**Comparing minimum optical phonon frequency, mean nearest-neighbour distance and longitudinal speed of sound among crystals that contain nitrogen**

For 9 crystals that contain nitrogen, the minimum optical phonon frequency, mean nearest-neighbour distance and longitudinal speed of sound were computed with SevenNet-l3i5. The program used was SevenNet. The table summarises the results.

```
crystal     structure  min. optical phonon at Γ (cm⁻¹)  mean nearest-neighbour distance (Å)  longitudinal speed of sound (km/s)
Ge3Sn3N8          P-6                           -40.51                                 1.91                               5.780
TaNbN2           P321                           118.37                                 2.10                               6.348
Y2GaN3           P3m1                            47.81                                 2.13                               5.303
VWCN             Pmm2                           143.31                                 2.13                               7.352
TiNb2CN2         P3m1                           103.25                                 2.18                               7.724
HfWMo2N4         P2/m                           -94.37                                 2.20                               6.162
YScAlN3          P3m1                           139.61                                 2.21                               7.907
Sc2AlIn3N6       P2/m                            97.12                                 2.22                               6.870
ZrWMo2N4        P-3m1                            60.95                                 2.22                               7.228
```

Among these crystals, the longitudinal speed of sound is highest for YScAlN3 and lowest for Y2GaN3, with values of 7.907 km/s and 5.303 km/s respectively. There is a general tendency for the longitudinal speed of sound to be higher where the minimum optical phonon frequency is higher. Not every crystal fits this picture. For TaNbN2 the minimum optical phonon frequency is 118.37 cm⁻¹, which is higher than the 60.95 cm⁻¹ of ZrWMo2N4, but for ZrWMo2N4 the longitudinal speed of sound is 7.228 km/s, and that of TaNbN2, 6.348 km/s, is lower.

In the table of phonon frequencies, a negative value should be read as an imaginary frequency. Such a frequency indicates that the structure is not stable in this form.